**Effective hole mass and band gap of crystals that contain selenium**

The effective hole mass and band gap of 10 crystals that contain selenium were computed at the r2SCAN level with the unnamed plane-wave code. The table below collects the results.

| crystal | structure | hole mass (mₑ) | band gap (eV) |
|---|---|---|---|
| KNaH2Se2 | Pm | 0.8 | 3.0 |
| Zn2Pb3Te4Se | C2/m | 0.4 | 0.5 |
| CdPbTeSe | R3m | 0.5 | 0.4 |
| Y4Cu4Se3SO4 | I4mm | 0.7 | 1.8 |
| LiAl2AgSe4 | I-4 | 1.4 | 2.6 |
| LuAgSeS | I4_1md | 0.5 | 1.3 |
| Mg3Hg3SeS5 | P3m1 | 0.3 | 0.5 |
| Mg4CdSe2S3 | R3m | 0.7 | 2.7 |
| Pb2TeSe | P4/mmm | 0.1 | 0.4 |
| MgZnSe2 | Pmc2_1 | 0.5 | 2.5 |

- Crystals with a larger band gap mostly had a larger effective hole mass as well.
- One exception was Zn2Pb3Te4Se: its band gap was larger than that of CdPbTeSe (0.5 eV against 0.4 eV), yet its effective hole mass was smaller (0.4 mₑ against 0.5 mₑ).
- LiAl2AgSe4 had the largest effective hole mass in the table (1.4 mₑ), and Pb2TeSe had the smallest effective hole mass (0.1 mₑ).
- Of the entries, 3 contain lead. Their mean effective hole mass was 0.3 mₑ, compared with 0.7 mₑ for the others.